Films with (100) faces: minimum direct gap, surface energy, ionisation energy and mean nearest-neighbour distance

We calculated minimum direct gap, surface energy, ionisation energy and mean nearest-neighbour distance for 10 films with (100) faces with PBEsol, using VASP. The table gives the results.

| crystal | crystal structure | film | minimum direct gap (eV) | surface energy (J/m²) | ionisation energy (eV) | mean nearest-neighbour distance (Å) |
|---|---|---|---|---|---|---|
| MgCu2O3(100) | Pmmn | 8.0 Å | 0.24 | 0.865 | 4.6 | 1.885 |
| BaZnAsF(100) | P4/nmm | 8.4 Å | 0.97 | 0.616 | 3.6 | 2.495 |
| Pb2SeS(100) | P4/nmm | 6.4 Å | 1.00 | 0.513 | 4.5 | 2.693 |
| LiBiTeSe(100) | Pmn2_1 | 4.4 Å | 1.22 | 0.193 | 4.9 | 2.751 |
| Ga5As3P2(100) | Imm2 | 3.9 Å | 1.62 | 0.615 | 5.3 | 2.330 |
| InBAsP(100) | Pmn2_1 | 3.7 Å | 1.63 | 0.590 | 5.5 | 2.070 |
| ZnSiN2(100) | Pna2_1 | 10.5 Å | 2.07 | 2.086 | 5.6 | 1.764 |
| BSbO4(100) | I-4 | 9.6 Å | 2.46 | 1.133 | 6.6 | 1.529 |
| TiO2(100) | I4_1/amd | 5.7 Å | 2.57 | 0.785 | 6.9 | 1.856 |
| SnSiO4(100) | P-42_1m | 4.5 Å | 2.61 | 0.585 | 8.0 | 1.695 |

- In most cases, the ionisation energy increases as the minimum direct gap does.
- An exception: the minimum direct gap of BaZnAsF(100) is larger than that of MgCu2O3(100) (0.97 eV against 0.24 eV), whereas its ionisation energy is lower (3.6 eV against 4.6 eV).
- The minimum direct gap is largest for SnSiO4(100), at 2.61 eV, and smallest for MgCu2O3(100), at 0.24 eV.